The table lists the defect formation energy and gap between filled and empty levels of 12 point defects in crystals that contain zinc. All values were calculated with LDA in SIESTA.

\begin{tabular}{lrrrr}
\hline
crystal & crystal structure & defect & defect formation energy (eV) & gap between filled and empty levels (eV) \\
\hline
MgZnO2 & Cm & Mg vacancy (site 1 of 3), cell of 23 atoms & 8.891 & 0.00 \\
CdZnS2 & R3m & Cd vacancy, cell of 27 atoms & 3.606 & 0.00 \\
MgZn2O3 & Cmc2\_1 & O vacancy (site 3 of 3), cell of 23 atoms & 4.715 & 2.02 \\
ZnBeSe2 & P3m1 & Be vacancy, cell of 35 atoms & 2.868 & 0.00 \\
ZnS & zinc blende & O interstitial, cell of 33 atoms & -0.031 & 2.14 \\
LiZnPS4 & I-4 & Li interstitial, cell of 36 atoms & -0.563 & 0.00 \\
ZnCd3Se4 & P-43m & Se vacancy, cell of 31 atoms & 2.698 & 1.41 \\
ZnSe & wurtzite & Zn vacancy, +2\% biaxial strain in the (0001) plane, cell of 35 atoms & 2.294 & 0.00 \\
MgZnF4 & Cmmm & H interstitial, −2\% biaxial strain in the (001) plane, cell of 25 atoms & 2.511 & 1.11 \\
Mg2ZnCdO4 & P3m1 & Zn interstitial, cell of 33 atoms & 1.686 & 0.54 \\
Zn3GeO4 & R3m & Zn vacancy (3-fold site), cell of 31 atoms & 1.691 & 0.79 \\
Zn4SeS3 & P3m1 & S vacancy (site 2 of 3), cell of 31 atoms & 4.566 & 1.18 \\
\hline
\end{tabular}

The defect formation energy and the gap between filled and empty levels show no clear relation in this table. Each defect is neutral. The reference for its energy is exchange of atoms with the pure elements.